Each row is one of 9 sheets that contain tellurium. The columns hold the layer spacing, energy above the bulk and minimum direct gap. We calculated them in CP2K with LDA.

```
crystal           form  layer spacing (Å)  energy above the bulk (J/m²)  minimum direct gap (eV)
Mo2TeSe3      2 layers               6.59                         0.248                    1.004
Ga2TeSe       4 layers               8.02                         0.190                    0.444
Al2TeSe       2 layers               8.58                         0.145                    1.848
InTe          2 layers               8.67                         0.169                    1.059
ZnPbTe2       3 layers               8.33                         0.197                    1.024
In2TeSe       3 layers               8.40                         0.172                    0.613
Bi2Sb4Te3Se6  2 layers               9.46                         0.302                    0.475
Sb2Te3        3 layers               9.97                         0.307                    0.264
Sn2BiSb3Te8   2 layers              13.60                         0.261                    0.350
```

The energy above the bulk spans a range from 0.145 J/m² for Al2TeSe to 0.307 J/m² for Sb2Te3. In most cases a larger minimum direct gap goes with a lower energy above the bulk. Mo2TeSe3 and Ga2TeSe break the pattern. Mo2TeSe3 has the larger minimum direct gap, at 1.004 eV against 0.444 eV. Its energy above the bulk, 0.248 J/m², is higher than the 0.190 J/m² of Ga2TeSe.